Calculated density, maximum zone-centre phonon frequency without LO shift and density of states near the Fermi level of crystals that contain iridium

For 7 crystals that contain iridium, the table gives the density, maximum zone-centre phonon frequency without LO shift and density of states near the Fermi level obtained from LDA calculations in the unnamed code. The column of mean atomic mass needs no calculation, since it follows from the formula. These results do not show whether each crystal can be made. Some are known only on paper.

\begin{tabular}{lrrrrr}
\hline
crystal & structure & density (g/cm³) & mean atomic mass (u) & max. phonon at Γ, no LO shift (cm⁻¹) & DOS within 0.2 eV of the Fermi level (states/eV per atom) \\
\hline
Ti2CuIr & P2\_1/m & 10.427 & 87.9 & 293 & 0.895 \\
Nb2PtIrMo4 & Pm & 12.878 & 119.6 & 308 & 1.126 \\
MnAlNiIr & Pmmm & 11.178 & 83.2 & 363 & 0.514 \\
YIr2Si2 & I4/mmm & 11.096 & 105.9 & 506 & 0.340 \\
Ba2IrO4 & I4/mmm & 8.669 & 75.8 & 628 & 0.477 \\
Mn6NiIrN2 & P4/mmm & 10.347 & 60.9 & 781 & 1.152 \\
TiIrO4 & Cmmm & 8.202 & 50.7 & 792 & 0.355 \\
\hline
\end{tabular}

The maximum zone-centre phonon frequency without LO shift ranges from 293 cm⁻¹ for Ti2CuIr to 792 cm⁻¹ for TiIrO4. The mean atomic mass and the maximum zone-centre phonon frequency without LO shift tend to move in opposite directions: crystals with a higher mean atomic mass mostly show a lower maximum zone-centre phonon frequency without LO shift. Compare Nb2PtIrMo4 and Ti2CuIr. Although the mean atomic mass of Nb2PtIrMo4 is higher (119.6 u against 87.9 u), its maximum zone-centre phonon frequency without LO shift (308 cm⁻¹) is higher than the 293 cm⁻¹ of Ti2CuIr.